Minimum direct gap and mean nearest-neighbour distance of single layers that contain tellurium

Here are 12 single layers that contain tellurium. The columns show minimum direct gap and mean nearest-neighbour distance. These are calculated values. The method is rev-vdW-DF2, and the program is VASP.

```json
[
  {"crystal": "In6TeSe2S3", "minimum direct gap (eV)": 1.26, "mean nearest-neighbour distance (Å)": 2.603},
  {"crystal": "NaSbTeSe", "minimum direct gap (eV)": 0.55, "mean nearest-neighbour distance (Å)": 2.777},
  {"crystal": "GeTe", "minimum direct gap (eV)": 0.91, "mean nearest-neighbour distance (Å)": 2.737},
  {"crystal": "BiSb3Te5Se", "minimum direct gap (eV)": 0.93, "mean nearest-neighbour distance (Å)": 2.968},
  {"crystal": "W3TeSe2S3", "minimum direct gap (eV)": 1.70, "mean nearest-neighbour distance (Å)": 2.484},
  {"crystal": "WMoTeS3", "minimum direct gap (eV)": 1.66, "mean nearest-neighbour distance (Å)": 2.457},
  {"crystal": "SnSb2Te2S2", "minimum direct gap (eV)": 0.50, "mean nearest-neighbour distance (Å)": 2.885},
  {"crystal": "MoTeS", "minimum direct gap (eV)": 1.46, "mean nearest-neighbour distance (Å)": 2.527},
  {"crystal": "Sb4Te2Se3S", "minimum direct gap (eV)": 1.01, "mean nearest-neighbour distance (Å)": 2.872},
  {"crystal": "Sb6Te7Se2", "minimum direct gap (eV)": 0.91, "mean nearest-neighbour distance (Å)": 2.937},
  {"crystal": "W2TeS3", "minimum direct gap (eV)": 1.61, "mean nearest-neighbour distance (Å)": 2.464},
  {"crystal": "BiSb3Te3S3", "minimum direct gap (eV)": 0.99, "mean nearest-neighbour distance (Å)": 2.842}
]
```

There is an inverse trend here. Where the mean nearest-neighbour distance is larger, the minimum direct gap is mostly smaller. An exception is BiSb3Te5Se compared with NaSbTeSe. Its mean nearest-neighbour distance is larger: 2.968 Å versus 2.777 Å. Its minimum direct gap is larger: 0.93 eV versus 0.55 eV.